This table summarizes density and mean nearest-neighbour distance of 6 crystals that contain gallium, as computed at the GFN1-xTB level with tblite. The mean atomic mass is not a calculated result but follows from the formula.

| crystal | mean atomic mass (u) | density (g/cm³) | mean nearest-neighbour distance (Å) |
|---|---|---|---|
| GaB5P6 (Cm) | 26 | 3.141 | 2.02 |
| Al6GaBP8 (P1) | 31 | 2.503 | 2.30 |
| Al7GaP8 (Pm) | 32 | 2.436 | 2.40 |
| AlGa4InAs3P3 (P1) | 62 | 4.421 | 2.43 |
| AlGaIn2As4 (R3m) | 78 | 5.292 | 2.49 |
| GaAlAs2 (P4/mmm) | 62 | 5.709 | 2.61 |

The data show a tendency for mean nearest-neighbour distance to be larger where density is higher. For GaB5P6 and Al7GaP8, the trend is reversed: 3.141 g/cm³ against 2.436 g/cm³ in density, but 2.02 Å against 2.40 Å in mean nearest-neighbour distance, so the mean nearest-neighbour distance of GaB5P6 is smaller. Among the 3 crystals that contain arsenic, the mean density is 5.141 g/cm³. For all others it is 2.693 g/cm³.